Below are effective electron mass and minimum direct gap of 7 crystals that contain selenium. The values come from SCAN calculations run in VASP 6.6.1. Before this step, each structure was relaxed with PBE.

```
crystal    structure  electron mass (mₑ)  minimum direct gap (eV)
Zn4TeSe3       P-43m               0.109                     1.37
ZnCdSeS           Cm               0.130                     1.40
Zn5CdSeS5       P3m1               0.172                     1.65
MgSe          P6_3mc               0.214                     3.18
TeSe2       P4_32_12               0.239                     1.07
Mg4TeSe3       P-43m               0.243                     2.62
KSbSe2          P2/c               0.391                     1.39
```

At the top of the effective electron mass range is KSbSe2 with 0.391 mₑ. At the bottom is Zn4TeSe3 with 0.109 mₑ. Within these crystals, minimum direct gap says little about effective electron mass. Averaged over the 3 crystals that contain zinc, effective electron mass is 0.137 mₑ. Over the remaining crystals it is 0.272 mₑ.